### Minimum direct gap and effective hole mass for a set of crystals of three elements

For 11 crystals of three elements, the minimum direct gap and effective hole mass were calculated with PBEsol+SOC in GPAW 26.7.0, and the results are collected in the table. Before these calculations, the structures were relaxed with a different method, PBEsol. Unlike the other columns, the mean atomic mass is not calculated but taken from the formula of each crystal.

| crystal | minimum direct gap (eV) | mean atomic mass (u) | hole mass (mₑ) |
|---|---|---|---|
| Al3As2P (Imm2) | 1.456 | 44 | 0.27 |
| AlBAs2 (P-4m2) | 0.469 | 47 | 0.21 |
| TiGeO4 (I-4m2) | 2.648 | 31 | 1.83 |
| GaBN2 (P3m1) | 3.380 | 27 | 0.70 |
| Al2InSb3 (P3m1) | 0.386 | 89 | 0.07 |
| ZrSi2C3 (P6_3mc) | 0.578 | 31 | 0.29 |
| ZrSiC2 (R3m) | 0.934 | 36 | 0.72 |
| Si3SnC4 (P-43m) | 1.728 | 31 | 0.60 |
| ScBN2 (P3m1) | 1.918 | 21 | 0.97 |
| InBN2 (P3m1) | 0.800 | 38 | 0.38 |
| Na2PdC2 (P-3m1) | 0.767 | 35 | 0.75 |

- As a rule, a larger effective hole mass goes with a lower mean atomic mass, though the pattern is not strict.
- ZrSiC2 and ZrSi2C3 go against this tendency. The effective hole mass of ZrSiC2 is larger (0.72 mₑ against 0.29 mₑ), while its mean atomic mass is higher: 36 u against 31 u.
- The largest effective hole mass in the table belongs to TiGeO4 (1.83 mₑ), the smallest to Al2InSb3 (0.07 mₑ).